Crystals of space group R3m: lattice parameter c, Fermi velocity and c-axis Drude plasma energy

For 15 crystals of space group R3m, the lattice parameter c, Fermi velocity and c-axis Drude plasma energy were calculated with PBEsol using GPAW and are given below.

| crystal | c (Å) | mean Fermi velocity (×10⁵ m/s) | c-axis Drude plasma energy (eV) |
|---|---|---|---|
| TaNbCN | 15.34 | 7.78 | 4.73 |
| ZrTaCN | 15.65 | 7.67 | 5.59 |
| WMoC | 14.48 | 5.82 | 5.28 |
| TaWC | 14.68 | 5.14 | 5.32 |
| TiTaC2 | 16.41 | 4.99 | 4.60 |
| GaMo2C | 19.83 | 4.59 | 3.33 |
| Ti2CN | 15.93 | 4.04 | 4.24 |
| NbVBC | 15.07 | 3.68 | 4.25 |
| TiTaC | 14.48 | 3.60 | 5.09 |
| NbVPC | 17.19 | 3.49 | 3.34 |
| TaVC2 | 16.02 | 3.37 | 3.77 |
| TiNbC | 14.48 | 3.32 | 4.79 |
| V2GaC | 19.30 | 3.23 | 2.05 |
| MoSiC2 | 16.64 | 3.09 | 2.34 |
| TiWC | 14.35 | 2.68 | 3.42 |

Among the crystals listed, ZrTaCN has the highest c-axis Drude plasma energy, at 5.59 eV, and V2GaC the lowest, at 2.05 eV. A general tendency is observed for the c-axis Drude plasma energy and the Fermi velocity to rise together. The tendency is not followed by TiNbC and GaMo2C. Although the c-axis Drude plasma energy of TiNbC is higher (4.79 eV against 3.33 eV), its Fermi velocity is lower than that of GaMo2C (3.32 ×10⁵ m/s against 4.59 ×10⁵ m/s). A mean c-axis Drude plasma energy of 4.85 eV is found for the 6 crystals that contain tantalum. The others average 3.67 eV. Although the c-axis Drude plasma energy is almost equal for TaNbCN (4.73 eV) and TiNbC (4.79 eV), the Fermi velocity differs markedly, being 7.78 ×10⁵ m/s and 3.32 ×10⁵ m/s respectively.